For this table we took 8 crystals of space group P3m1 and ran PBEsol calculations in VASP to get their band gaps. We did not relax the structures in these runs. That had been done beforehand with PBE. We did not compute the mean atomic mass. We just read it off the chemical formula. The band gaps we got from PBEsol were likely smaller than measured ones, as is usual for PBEsol.

```
crystal,mean atomic mass (u),band gap (eV)
Al2InBN4,29,1.1
Si2PbC3,50,0.5
ScAl3B2N6,19,2.4
Rb5Hg3,129,0.0
Al2InN3,35,1.0
K3BrCl2,45,4.3
ZnCdTeSe,96,0.0
AlIr,110,0.0
```

As a tendency rather than a strict rule, the crystals with the higher mean atomic masses had the smaller band gaps. An exception we marked was K3BrCl2. Its mean atomic mass of 45 u was higher than the 29 u of Al2InBN4, but its band gap of 4.3 eV came out larger than the 1.1 eV of Al2InBN4.